### Calculated surface energy and mean nearest-neighbour distance of films with (100) faces

This table gives calculated values of the surface energy and mean nearest-neighbour distance for 10 films with (100) faces. The calculations were carried out with PET-OMAD-S in UPET 0.3.1.

```
crystal,crystal structure,film,surface energy (J/m²),mean nearest-neighbour distance (Å)
Zr4ZnPt(100),C2/m,5.4 Å,2.1,2.75
Co2NiSi6(100),Immm,7.5 Å,1.8,2.28
TaWSi2Ge2(100),C2/m,4.1 Å,1.8,2.57
Si5Ge2C3(100),C2,3.8 Å,1.6,2.04
Al2Cu(100),I4/mcm,11.9 Å,1.5,2.49
LaRhGe3(100),I4mm,4.5 Å,1.0,2.57
TiAsTe(100),Immm,3.5 Å,0.9,2.53
SrSnP(100),P4/nmm,10.8 Å,0.7,2.63
GaInP2(100),Pmn2_1,8.0 Å,0.7,2.38
Zn3TeSeS(100),Imm2,6.1 Å,0.4,2.38
```

For the crystals listed, the mean nearest-neighbour distance and the surface energy appear to vary independently of each other. Among the crystals in the table, Zr4ZnPt(100) has the largest mean nearest-neighbour distance, at 2.75 Å, and Si5Ge2C3(100) the smallest, at 2.04 Å.